Band gap and mean nearest-neighbour distance for a set of crystals that contain gallium

For 7 crystals that contain gallium, the table gives the band gap and mean nearest-neighbour distance. The calculations used PBE0 as implemented in the unnamed code. Mean atomic masses are taken from the formulas, not from the calculations.

| crystal | structure | mean atomic mass (u) | band gap (eV) | mean nearest-neighbour distance (Å) |
|---|---|---|---|---|
| Ga3AlN4 | R3m | 36.52 | 4.2 | 1.92 |
| AlGa3P4 | R3m | 45.01 | 2.9 | 2.36 |
| GaCuSe2 | I-42d | 72.80 | 2.0 | 2.43 |
| Ga3AlAs4 | R3m | 66.98 | 2.1 | 2.46 |
| Ga2In5P7 | R3m | 66.45 | 2.1 | 2.47 |
| Ga2In5As7 | R3m | 88.43 | 1.0 | 2.56 |
| AlGaCuAgTe4 | I-4 | 97.32 | 1.6 | 2.63 |

The largest mean nearest-neighbour distance in the table is that of AlGaCuAgTe4, 2.63 Å. The smallest is that of Ga3AlN4, 1.92 Å. There is a tendency for the mean atomic mass to increase with the mean nearest-neighbour distance. The tendency does not hold for Ga2In5P7 and GaCuSe2. Although the mean nearest-neighbour distance of Ga2In5P7 is larger (2.47 Å against 2.43 Å), its mean atomic mass is lower (66.45 u against 72.80 u).